Computed density and density of states near the Fermi level for crystals of space group R3m

The following table summarizes the density and density of states near the Fermi level calculated for 11 crystals of space group R3m, where every calculation used PBEsol in ABINIT 10.8.3.

| crystal | density (g/cm³) | DOS within 0.2 eV of the Fermi level (states/eV per atom) |
|---|---|---|
| TaSiC2 | 7.96 | 0.386 |
| Al2CuAg | 6.26 | 0.278 |
| SrZrAg2Sn2 | 7.03 | 0.198 |
| ZrVCN | 6.72 | 0.437 |
| NbSiC2 | 4.96 | 0.463 |
| Al2NiCu | 5.61 | 0.461 |
| ZrHf2N2 | 11.46 | 0.431 |
| AlBSb2 | 5.01 | 0.073 |
| Si7C | 2.47 | 0.090 |
| GaSbP2 | 4.16 | 0.158 |
| TiAl2Cu | 4.63 | 0.585 |

Of all entries, ZrHf2N2 shows the highest density, 11.46 g/cm³, and Si7C the lowest, 2.47 g/cm³. The data do not reveal a clear dependence of the density of states near the Fermi level on the density. A similar density, 4.96 g/cm³ for NbSiC2 and 5.01 g/cm³ for AlBSb2, does not imply a similar density of states near the Fermi level: the values are 0.463 states/eV per atom and 0.073 states/eV per atom.